Calculated maximum gap near the Fermi level, distance to the site's neighbours and change in volume per atom of point defects in crystals that contain sulfur

For 9 point defects in crystals that contain sulfur, the maximum gap near the Fermi level, distance to the site's neighbours and change in volume per atom are given in the following table. The values were obtained from calculations with vdW-DF-cx in SIESTA 5.4.2.

| crystal | crystal structure | defect | max. gap near the Fermi level (eV) | mean distance to neighbours (Å) | change in volume (%) |
|---|---|---|---|---|---|
| HfSeS | P3m1 | 11.1% Ga, +1% biaxial strain in the (0001) plane | 0.4 | 2.6004 | -0.736 |
| ScZrAgS4 | Imma | O-doped, cell of 28 atoms | 0.5 | 2.2134 | -2.890 |
| GaInS2 | P-6m2 | 12.5% Cd | 0.7 | 2.5796 | -1.177 |
| HfS2 | CdI2 type | Cl-doped, cell of 27 atoms | 0.9 | 2.6666 | -0.233 |
| GeS2 | P4_2/nmc | Se-doped, cell of 24 atoms | 0.9 | 2.4761 | 1.615 |
| Al3GaS6 | R3 | 16.7% P | 1.1 | 2.5305 | 2.096 |
| Zn2SeS | P3m1 | 16.7% Al | 1.1 | 2.3986 | 1.791 |
| Li3NbS4 | P-43m | 8.33% Ga | 1.6 | 2.6277 | 3.231 |
| Mg4TeSeS2 | P3m1 | 12.5% As, −2% biaxial strain in the (0001) plane | 1.7 | 2.5453 | 0.698 |

The smallest distance to the site's neighbours in this set, 2.2134 Å, belongs to O-doped ScZrAgS4, and the largest distance to the site's neighbours, 2.6666 Å, belongs to Cl-doped HfS2. If the distance to the site's neighbours and the change in volume per atom of the crystals are compared, no clear pattern is found.